This table covers 17 crystals that contain sulfur. It shows the bulk modulus, effective electron mass, minimum direct gap and elastic constant C11 of each. The values were computed with PBE, using Quantum ESPRESSO.

```json
[
  {"crystal": "Cd5Te2S3 (I-4m2)", "bulk modulus (GPa)": 46, "electron mass (mₑ)": 0.1, "minimum direct gap (eV)": 0.4, "C11 (GPa)": 72.3},
  {"crystal": "CaPbS2 (P4/mmm)", "bulk modulus (GPa)": 55, "electron mass (mₑ)": 0.2, "minimum direct gap (eV)": 0.8, "C11 (GPa)": 97.0},
  {"crystal": "BeCdSeS (P3m1)", "bulk modulus (GPa)": 57, "electron mass (mₑ)": 0.2, "minimum direct gap (eV)": 1.0, "C11 (GPa)": 74.7},
  {"crystal": "Be3HgS4 (P3m1)", "bulk modulus (GPa)": 77, "electron mass (mₑ)": 0.3, "minimum direct gap (eV)": 1.0, "C11 (GPa)": 125.4},
  {"crystal": "Mg3HgS4 (P3m1)", "bulk modulus (GPa)": 54, "electron mass (mₑ)": 0.2, "minimum direct gap (eV)": 1.2, "C11 (GPa)": 79.9},
  {"crystal": "Sc3BePS4 (P-43m)", "bulk modulus (GPa)": 80, "electron mass (mₑ)": 1.3, "minimum direct gap (eV)": 1.3, "C11 (GPa)": 107.4},
  {"crystal": "ZnAlInS4 (R3m)", "bulk modulus (GPa)": 74, "electron mass (mₑ)": 0.2, "minimum direct gap (eV)": 1.4, "C11 (GPa)": 108.2},
  {"crystal": "Mg2ZrTiS6 (R3)", "bulk modulus (GPa)": 73, "electron mass (mₑ)": 1.4, "minimum direct gap (eV)": 1.4, "C11 (GPa)": 121.2},
  {"crystal": "AlInS3 (R3c)", "bulk modulus (GPa)": 81, "electron mass (mₑ)": 0.1, "minimum direct gap (eV)": 1.5, "C11 (GPa)": 143.1},
  {"crystal": "Y2Te2S (P-6m2)", "bulk modulus (GPa)": 48, "electron mass (mₑ)": 0.8, "minimum direct gap (eV)": 1.5, "C11 (GPa)": 74.8},
  {"crystal": "Al3GaS6 (R3)", "bulk modulus (GPa)": 93, "electron mass (mₑ)": 0.7, "minimum direct gap (eV)": 2.1, "C11 (GPa)": 165.1},
  {"crystal": "BaS (rock salt)", "bulk modulus (GPa)": 42, "electron mass (mₑ)": 0.4, "minimum direct gap (eV)": 2.3, "C11 (GPa)": 90.4},
  {"crystal": "SiGeS4 (I-4)", "bulk modulus (GPa)": 21, "electron mass (mₑ)": 1.1, "minimum direct gap (eV)": 2.5, "C11 (GPa)": 42.5},
  {"crystal": "Al6Cd4SO12 (I-43m)", "bulk modulus (GPa)": 96, "electron mass (mₑ)": 0.4, "minimum direct gap (eV)": 2.8, "C11 (GPa)": 132.0},
  {"crystal": "CaS (rock salt)", "bulk modulus (GPa)": 57, "electron mass (mₑ)": 0.4, "minimum direct gap (eV)": 3.2, "C11 (GPa)": 123.8},
  {"crystal": "Mg4Al6SO12 (I-43m)", "bulk modulus (GPa)": 99, "electron mass (mₑ)": 0.4, "minimum direct gap (eV)": 4.1, "C11 (GPa)": 139.4},
  {"crystal": "RbLiSO4 (P6_3)", "bulk modulus (GPa)": 34, "electron mass (mₑ)": 0.6, "minimum direct gap (eV)": 5.4, "C11 (GPa)": 51.6}
]
```

The highest bulk modulus belongs to Mg4Al6SO12, with 99 GPa. The lowest belongs to SiGeS4, with 21 GPa. Crystals with a higher elastic constant C11 mostly have a higher bulk modulus as well. This is a tendency, not a strict rule. Compare BaS with BeCdSeS. The elastic constant C11 is higher for BaS, at 90.4 GPa against 74.7 GPa. The bulk modulus of BaS, 42 GPa, is nevertheless lower than that of BeCdSeS, 57 GPa. Consider the 5 crystals that contain aluminium. On average their bulk modulus is 89 GPa. The other crystals average 54 GPa.